### Crystals that contain gold: calculated band gap and Debye temperature

The following table gives the band gap and Debye temperature for 8 crystals that contain gold. These values come from r2SCAN+rVV10 calculations carried out in VASP.

| crystal | structure | band gap (eV) | elastic Debye temperature (K) |
|---|---|---|---|
| Au4BrN | P-43m | 1.2 | 64.58 |
| CsAu | CsCl type | 1.2 | 110.78 |
| RbAu | CsCl type | 0.4 | 123.37 |
| Au3Pd | P-6m2 | 0.0 | 179.86 |
| MgAu | CsCl type | 0.0 | 234.46 |
| InAuO2 | R-3m | 0.2 | 257.00 |
| Nb3Au | Pm-3n | 0.0 | 319.19 |
| Nb6AuPt | Pm-3 | 0.0 | 353.52 |

The highest Debye temperature in the set belongs to Nb6AuPt, at 353.52 K, while Au4BrN has the lowest Debye temperature, at 64.58 K. A higher Debye temperature is, in most cases, accompanied by a smaller band gap. InAuO2 departs from this trend. Its Debye temperature is higher than that of Au3Pd (257.00 K against 179.86 K), yet its band gap is larger (0.2 eV against 0.0 eV).